### Computed minimum direct gaps for crystals of space group P-3m1 that contain tellurium

This entry gives the calculated minimum direct gaps for 6 crystals of space group P-3m1 that contain tellurium, obtained with HSEsol in VASP 6.6.1. The geometries rest on a prior relaxation with rev-vdW-DF2, a different method from the one used for the values. Unlike the other columns, the mean atomic mass follows directly from the formula, not from the calculations.

```
crystal	mean atomic mass (u)	minimum direct gap (eV)
GeBi4Te7	150	0.7
Sc4GeTe7	95	1.8
Ge2Sb2Te5	114	0.5
CdPbTe2	144	0.5
Y2Ge2Te5	107	1.3
Sc2GeSb2Te7	108	0.8
```

In most pairs of crystals, the one with the higher mean atomic mass has the smaller minimum direct gap. Against the trend, the minimum direct gap of GeBi4Te7 is larger than that of Ge2Sb2Te5, 0.7 eV against 0.5 eV, although its mean atomic mass is higher, 150 u against 114 u.